# Computed outward shift of the neighbours and maximum shift of a host atom for point defects in crystals that contain indium

For 17 point defects in crystals that contain indium, the outward shift of the neighbours and maximum shift of a host atom were obtained from LDA calculations in the unnamed plane-wave code and are collected in the following table.

<table>
<tr><th>crystal</th><th>crystal structure</th><th>defect</th><th>mean outward shift of neighbours (Å)</th><th>max. shift of a host atom (Å)</th></tr>
<tr><td>GaIn3SbP3</td><td>R3m</td><td>Ga vacancy, cell of 31 atoms</td><td>-0.47</td><td>2.036</td></tr>
<tr><td>NaInW2O8</td><td>P2</td><td>O vacancy (site 3 of 4), cell of 23 atoms</td><td>-0.16</td><td>0.720</td></tr>
<tr><td>InPS4</td><td>I-4</td><td>S vacancy, cell of 29 atoms</td><td>-0.26</td><td>0.660</td></tr>
<tr><td>Al3GaIn2As6</td><td>C2/m</td><td>Al vacancy (site 2 of 2), cell of 35 atoms</td><td>-0.10</td><td>0.658</td></tr>
<tr><td>Sc3Al3GaIn4BN12</td><td>P3</td><td>N vacancy (site 1 of 8), cell of 23 atoms</td><td>0.50</td><td>0.501</td></tr>
<tr><td>GaInSbAs</td><td>R3m</td><td>Sb-on-Ga antisite, cell of 52 atoms</td><td>0.23</td><td>0.326</td></tr>
<tr><td>In2SiS</td><td>R3m</td><td>In-on-Si antisite, cell of 28 atoms</td><td>0.15</td><td>0.198</td></tr>
<tr><td>AlGa2InO6</td><td>R3</td><td>In vacancy, cell of 39 atoms</td><td>0.10</td><td>0.192</td></tr>
<tr><td>In3AsP2</td><td>P3m1</td><td>In-on-P antisite (site 2 of 2), cell of 24 atoms</td><td>0.17</td><td>0.174</td></tr>
<tr><td>Sc2InN3</td><td>P-3m1</td><td>Sc vacancy, +3% biaxial strain in the (0001) plane, cell of 23 atoms</td><td>0.15</td><td>0.160</td></tr>
<tr><td>Ti2InAg</td><td>P4mm</td><td>Ag-on-In antisite, cell of 32 atoms</td><td>-0.03</td><td>0.151</td></tr>
<tr><td>InGaZnO4</td><td>R3m</td><td>O vacancy (next to 1 Ga and 3 In), cell of 27 atoms</td><td>-0.02</td><td>0.105</td></tr>
<tr><td>In4SeS5</td><td>C2</td><td>S-on-Se antisite, cell of 40 atoms</td><td>-0.07</td><td>0.103</td></tr>
<tr><td>Sc3InN4</td><td>Pm-3m</td><td>In-on-Sc antisite, cell of 32 atoms</td><td>0.05</td><td>0.085</td></tr>
<tr><td>Ga3InCu4O8</td><td>C2/m</td><td>Cu-on-Ga antisite (site 1 of 2), cell of 32 atoms</td><td>0.04</td><td>0.065</td></tr>
<tr><td>Ti2InN</td><td>P6_3/mmc</td><td>N vacancy, cell of 31 atoms</td><td>0.04</td><td>0.050</td></tr>
<tr><td>YIn3N4</td><td>Pm-3m</td><td>In-on-Y antisite, cell of 32 atoms</td><td>-0.04</td><td>0.040</td></tr>
</table>

Within this set, the maximum shift of a host atom and the outward shift of the neighbours appear to be unrelated.